# Crystals that contain titanium: density and volume per atom

I calculated the density and volume per atom of 9 crystals that contain titanium with PBEsol+D3(BJ)+ATM, running GPAW, and set out the values in the table below.

\begin{tabular}{lrrr}
\hline
crystal & structure & density (g/cm³) & volume per atom (Å³) \\
\hline
TiTeSe & P3m1 & 6.6 & 21.45 \\
TiAl3 & Pmm2 & 3.5 & 15.35 \\
TiPd & CsCl type & 8.6 & 14.97 \\
TiRh & CsCl type & 8.8 & 14.20 \\
TiSi & Cmmm & 4.6 & 13.63 \\
TiNi & CsCl type & 6.9 & 12.77 \\
BaTiO3 & P4mm & 6.2 & 12.48 \\
Ti2O & CdI2 type & 5.3 & 11.65 \\
TiO & Pm-3m & 4.9 & 10.81 \\
\hline
\end{tabular}

No crystal in the table exceeds TiRh in density (8.8 g/cm³), and none falls below TiAl3 (3.5 g/cm³). Between volume per atom and density the table shows no evident connection. Dividing the mean atomic mass, in u, by the volume per atom, in Å³, and multiplying by 1.6605 yields the density in g/cm³.